Crystals of space group R3m: effective hole mass and minimum direct gap

The values in the table come from rev-vdW-DF2 calculations in CP2K 2026.2 and give the effective hole mass and minimum direct gap of 6 crystals of space group R3m. For the structures, we rely on a prior relaxation with PBEsol.

| crystal | hole mass (mₑ) | minimum direct gap (eV) |
|---|---|---|
| ZrSn2N4 | 1.22 | 1.130 |
| Sc2AlGa2N5 | 0.67 | 1.347 |
| ZrHf2N4 | 0.63 | 0.941 |
| Zn3CdHgS5 | 0.33 | 0.717 |
| CdPb3Te2Se2 | 0.24 | 0.507 |
| MgPb3Te2Se2 | 0.14 | 0.474 |

Crystals with a larger minimum direct gap tend to have a larger effective hole mass as well, though the relation is not strict. The tendency does not hold for Sc2AlGa2N5 and ZrSn2N4. With 1.347 eV against 1.130 eV, Sc2AlGa2N5 has the larger minimum direct gap, yet its effective hole mass is smaller: 0.67 mₑ against 1.22 mₑ. The effective hole mass ranges from 0.14 mₑ for MgPb3Te2Se2 to 1.22 mₑ for ZrSn2N4. Splitting the table, we find a mean effective hole mass of 0.84 mₑ for the 3 crystals that contain nitrogen and of 0.24 mₑ for the rest.